## Calculated values of static permittivity, Debye temperature, electronic permittivity and effective electron mass for crystals that contain yttrium

This brief records the static permittivity, Debye temperature, electronic permittivity and effective electron mass calculated for 7 crystals that contain yttrium. All values came from PBEsol calculations run in the unnamed code.

```
crystal   structure  static relative permittivity  elastic Debye temperature (K)  electronic relative permittivity  electron mass (mₑ)
Y2CdSiO6        R-3                          17.4                          427.5                             4.461                0.46
LuYO3            Cm                          21.7                          396.4                             4.492                1.06
Y2O3          P-3m1                          19.5                          425.9                             4.502                0.78
Y3InO6           Pc                          19.4                          460.7                             4.507                0.44
Y5In3O12         P1                          19.5                          442.1                             4.604                0.41
YScAlN3        P3m1                          12.9                          730.4                             6.543                0.32
YScGaN3        P3m1                          50.3                          547.6                             9.777                0.35
```

Crystals with a larger effective electron mass mostly had a lower Debye temperature. Y3InO6 and Y5In3O12 went against this tendency. Y3InO6 had the larger effective electron mass (0.44 mₑ against 0.41 mₑ), yet its Debye temperature (460.7 K) was higher than that of Y5In3O12 (442.1 K). The Debye temperature was highest for YScAlN3, with 730.4 K, and lowest for LuYO3, with 396.4 K.